The table below lists the defect formation energy, maximum shift of a host atom and outward shift of the neighbours of 8 aluminium vacancies in crystals that contain arsenic. All values were calculated with PBEsol in the unnamed code.

| crystal | crystal structure | defect | defect formation energy (eV) | max. shift of a host atom (Å) | mean outward shift of neighbours (Å) |
|---|---|---|---|---|---|
| Al2In3As5 | R3m | Al vacancy (site 2 of 2), cell of 39 atoms | 3.2 | 2.11 | -0.550 |
| AlBSbAs | P1 | Al vacancy (site 3 of 4), cell of 47 atoms | 1.5 | 0.51 | -0.327 |
| Al4SbAs3 | P-42m | Al vacancy, +1.5% biaxial strain in the (001) plane, cell of 63 atoms | 3.3 | 0.71 | -0.278 |
| Al4As3P | Amm2 | Al vacancy (next to 4 As), cell of 63 atoms | 4.1 | 0.28 | -0.267 |
| Al5GaAs6 | Pmm2 | Al vacancy (site 2 of 3), cell of 23 atoms | 3.8 | 0.35 | -0.247 |
| Al2Ga3SbAs4 | R3m | Al vacancy (next to 4 As), cell of 29 atoms | 3.3 | 0.28 | -0.212 |
| Al3Ga2InAs2P4 | P1 | Al vacancy (site 3 of 3), cell of 35 atoms | 4.3 | 0.58 | -0.210 |
| AlAs | NiAs type | Al vacancy, cell of 71 atoms | 1.2 | 0.20 | 0.028 |

The outward shift of the neighbours spans a range from -0.550 Å for the Al vacancy in Al2In3As5 up to 0.028 Å for the Al vacancy in AlAs. These are the smallest and largest values in the table. Comparing any two crystals in the table, the one with the larger outward shift of the neighbours will usually have the smaller maximum shift of a host atom. This is a general pattern rather than a rule without exceptions. One exception is given by the Al vacancy in Al3Ga2InAs2P4 and the Al vacancy in Al4As3P, with values of outward shift of the neighbours of -0.210 Å and -0.267 Å and values of maximum shift of a host atom of 0.58 Å and 0.28 Å. Here the crystal with the larger outward shift of the neighbours, the Al vacancy in Al3Ga2InAs2P4, has the larger maximum shift of a host atom. Each defect is neutral, and its energy is counted for atoms exchanged with the pure elements.